**Calculated c-axis Drude plasma energy, electron mean free path at 300 K and lattice parameter c of crystals of the CdI2 type that contain silicon**

For 6 crystals of the CdI2 type that contain silicon, the table lists the c-axis Drude plasma energy, electron mean free path at 300 K and lattice parameter c as computed with r2SCAN. I ran all calculations in the unnamed plane-wave code.

```
crystal  c-axis Drude plasma energy (eV)  electron mean free path at 300 K (nm)  c (Å)
SiTe2                               1.11                                   2.54  7.089
Nb2Si                               4.39                                   8.00  5.313
Ta2Si                               3.60                                   8.88  5.448
BaSi2                               2.96                                   9.03  5.378
SrSi2                               2.43                                  17.88  5.158
CaSi2                               2.40                                  19.43  4.928
```

I find the longest electron mean free path at 300 K for CaSi2 and the shortest for SiTe2, at 19.43 nm and 2.54 nm respectively. As a rule, though not without exceptions, the crystals with a larger lattice parameter c are those whose electron mean free path at 300 K is shorter.

An exception: Ta2Si has a larger lattice parameter c than Nb2Si (5.448 Å against 5.313 Å), yet its electron mean free path at 300 K of 8.88 nm is longer than the 8.00 nm of Nb2Si. The series CaSi2 19.43 nm, SrSi2 17.88 nm, BaSi2 9.03 nm shows a steady decline in electron mean free path at 300 K from one member to the next.